# Table of Fermi velocity and density for crystals of space group P-6m2

The table below lists the Fermi velocity and density of 10 crystals of space group P-6m2, calculated with AM05 in VASP.

| crystal | mean Fermi velocity (×10⁵ m/s) | density (g/cm³) |
|---|---|---|
| BaAlSi | 4.2 | 3.95 |
| MgCuO2 | 2.8 | 4.59 |
| Mg3Au | 8.7 | 5.48 |
| InBiS2 | 3.9 | 5.68 |
| CaPbP | 6.2 | 5.87 |
| SrPbP | 6.4 | 6.31 |
| BaPbP | 5.9 | 6.61 |
| LaPbP | 5.7 | 7.98 |
| Cu3Au | 10.3 | 12.25 |
| Ag3Au | 12.8 | 12.95 |

In general, where the density is higher, the Fermi velocity is higher too, with some exceptions. LaPbP and Mg3Au go against this: LaPbP has a density of 7.98 g/cm³ and Mg3Au one of 5.48 g/cm³, but the Fermi velocity is 5.7 ×10⁵ m/s for LaPbP and 8.7 ×10⁵ m/s for Mg3Au, so that of LaPbP is lower. Averaged over the 3 crystals that contain gold, the Fermi velocity is 10.6 ×10⁵ m/s. For the rest it is 5.0 ×10⁵ m/s. In the series CaPbP 6.2 ×10⁵ m/s, SrPbP 6.4 ×10⁵ m/s, BaPbP 5.9 ×10⁵ m/s, only one element changes, moving down its group, but the Fermi velocity follows no single direction. Looking at the Fermi velocity, MgCuO2 is at the low end of the table with 2.8 ×10⁵ m/s and Ag3Au at the high end with 12.8 ×10⁵ m/s.